The table below lists the calculated degree of spin polarisation near the Fermi level and density of states near the Fermi level of 10 crystals that contain cobalt, obtained with PBE in SIESTA. All calculations start from structures that had already been relaxed with PBEsol. The mean atomic mass is included for reference. It follows from the formula and is not an outcome of the calculations.

```
crystal,structure,degree of spin polarisation (%),DOS within 0.2 eV of the Fermi level (states/eV per atom),mean atomic mass (u)
Co5Ru,Amm2,14.9,1.118,66.0
Fe2CoNi,P4/mmm,74.1,1.153,57.3
CoPt,P4/mmm,64.3,1.097,127.0
ZnCoPb2O4,P4/mmm,69.4,0.493,75.3
CoNi2Pd,P3m1,76.5,1.371,70.7
Co4Rh,I4/mmm,47.0,1.252,67.7
AlCo2Pt,Pmmm,66.2,1.173,85.0
CoNiPt,P4/nmm,67.0,1.197,104.2
Al3CoPt4,P3m1,25.2,0.619,115.0
MnCoNi5Pt,Pmmm,38.7,1.246,75.3
```

Within this table, the degree of spin polarisation near the Fermi level and the density of states near the Fermi level show no clear relation to each other.